## Computed density, formation energy, mean nearest-neighbour distance and electronic permittivity for a set of crystals that contain titanium

Below we give the density, formation energy, mean nearest-neighbour distance and electronic permittivity for 8 crystals that contain titanium, as calculated with PBEsol in VASP 6.6.1. Calculations of this kind leave open whether each of these crystals can be synthesised. Some of them exist only as computed structures.

```
crystal       structure  density (g/cm³)  formation energy (eV/atom)  mean nearest-neighbour distance (Å)  electronic relative permittivity
TiSiSn2O8          Cmm2             5.77                       −2.31                               1.8858                             5.008
ZrHfTi2O8          Amm2             6.62                       −3.27                               1.9800                             6.849
PbTiO3              R3m             8.17                       −2.41                               1.9956                             7.624
BaTiO3             Amm2             6.03                       −3.22                               2.0706                             6.028
BaSrTi2O6          Amm2             5.62                       −3.25                               2.0804                             6.244
Sr2HfTiO6          P4mm             6.42                       −3.37                               2.0845                             4.975
TiCoAs     half-Heusler             7.11                       −0.91                               2.3979                            18.971
TiPtSn     half-Heusler            10.31                       −0.86                               2.6649                            19.935
```

The highest density belongs to TiPtSn (10.31 g/cm³) and the lowest density to BaSrTi2O6 (5.62 g/cm³). The density and the electronic permittivity follow a common trend: where the density is higher, the electronic permittivity is usually higher too. Compared with BaSrTi2O6, Sr2HfTiO6 has a higher density (6.42 g/cm³ against 5.62 g/cm³), yet a lower electronic permittivity (4.975 against 6.244), contrary to the trend.